# Crystals of space group Pmm2 that contain antimony: density and transverse speed of sound

Here we collect 18 crystals of space group Pmm2 that contain antimony together with their density and transverse speed of sound. Every value was calculated with PBEsol, using VASP.

\begin{tabular}{lrr}
\hline
crystal & density (g/cm³) & transverse speed of sound (km/s) \\
\hline
Al4SbAs2P & 3.59 & 3.220 \\
AlGa3BiSb3 & 5.70 & 2.145 \\
Ga4SbAs2P & 5.18 & 2.837 \\
AlGaSbP & 4.25 & 2.954 \\
Al2In2SbAsP2 & 4.42 & 2.695 \\
Ga2In2Sb3As & 5.61 & 2.131 \\
Al2In2Sb3As & 4.99 & 2.264 \\
GaIn3Sb4 & 5.66 & 1.956 \\
B4SbAsP2 & 4.64 & 5.213 \\
Al8SbAs7 & 3.78 & 3.158 \\
Al2Ga2SbAs3 & 4.62 & 2.854 \\
Al4Sb3P & 3.90 & 2.858 \\
AlGa2InSb4 & 5.28 & 2.268 \\
AlIn3Sb4 & 5.37 & 2.027 \\
Al2Ga2BiSb3 & 5.38 & 2.209 \\
AlGaIn2Sb4 & 5.33 & 2.097 \\
AlGaSbAs & 4.72 & 2.689 \\
Al2SbP & 3.50 & 3.195 \\
\hline
\end{tabular}

- In most of the table, the density falls as the transverse speed of sound rises, so that a higher transverse speed of sound tends to come with a lower density.
- One exception: B4SbAsP2 has a higher transverse speed of sound than Al4Sb3P (5.213 km/s against 2.858 km/s), while its density is higher (4.64 g/cm³ against 3.90 g/cm³).
- AlGa3BiSb3 and AlIn3Sb4 also go against the tendency. Although AlGa3BiSb3 has the higher transverse speed of sound (2.145 km/s compared with 2.027 km/s), its density (5.70 g/cm³) is higher than that of AlIn3Sb4 (5.37 g/cm³).
- Of all the crystals in the table, AlGa3BiSb3 has the highest density, 5.70 g/cm³, and Al2SbP the lowest, 3.50 g/cm³.